Memo on band gaps of crystals that contain phosphorus

For 8 crystals that contain phosphorus I calculated the band gaps with r2SCAN in VASP. The results are in the table that follows. The geometries come from an earlier relaxation with LDA. Mean atomic masses are taken from the formulas, not from the calculations.

```
crystal     structure  mean atomic mass (u)  band gap (eV)
AlPO4          C222_1                 20.33           6.38
GaPO4          C222_1                 27.45           5.45
AlIn4As2P3         Cm                 72.90           1.06
NaSnP          P6_3mc                 57.56           0.92
GaSbP2           P3m1                 63.36           0.00
Al2SbP             Cm                 51.67           0.00
Ga2SbP             Cm                 73.05           0.00
In2SbP             Cm                 95.59           0.00
```

Mean atomic mass and band gap broadly move in opposite directions. Most crystals with a higher mean atomic mass have a smaller band gap. I find that AlIn4As2P3 and Al2SbP break the tendency. AlIn4As2P3 has the higher mean atomic mass (72.90 u to 51.67 u), while its band gap, 1.06 eV, is larger than that of Al2SbP, 0.00 eV. Taking only the 4 crystals that contain antimony, I get a mean band gap of 0.00 eV, compared with 3.45 eV for all other entries.